I ran PBE0@PBE calculations in GPAW for 14 crystals that contain oxygen. The table gives their minimum direct gaps. The geometries come from an earlier relaxation with r2SCAN. That is not the method behind the values here. Mean atomic mass needs no calculation here. The formula alone gives it.

| crystal | structure | minimum direct gap (eV) | mean atomic mass (u) |
|---|---|---|---|
| WMoO6 | P4cc | 3.1 | 47 |
| CdSnO3 | R-3 | 3.5 | 56 |
| GeO2 | rutile | 4.3 | 35 |
| Nb2Pb4O9 | P-3m1 | 4.5 | 77 |
| TaO2F | P4/mmm | 5.1 | 58 |
| KAlSnO4 | P31c | 5.2 | 36 |
| Si2GeSnO8 | Immm | 5.3 | 31 |
| BaSrZrHfO6 | F-43m | 6.0 | 59 |
| KLaZr2O6 | Pmm2 | 6.2 | 46 |
| Mg2SiGeO6 | Cc | 6.3 | 25 |
| ZrHfO4 | Cmmm | 6.4 | 56 |
| HfO2 | Pbca | 6.6 | 70 |
| ZrSiO4 | Pmma | 6.7 | 31 |
| Y2O3 | P-3m1 | 6.9 | 45 |

There is no clear link between minimum direct gap and mean atomic mass among these crystals. Not all of these crystals are known to be makeable. Calculations of this kind cannot settle that. Some exist only on paper.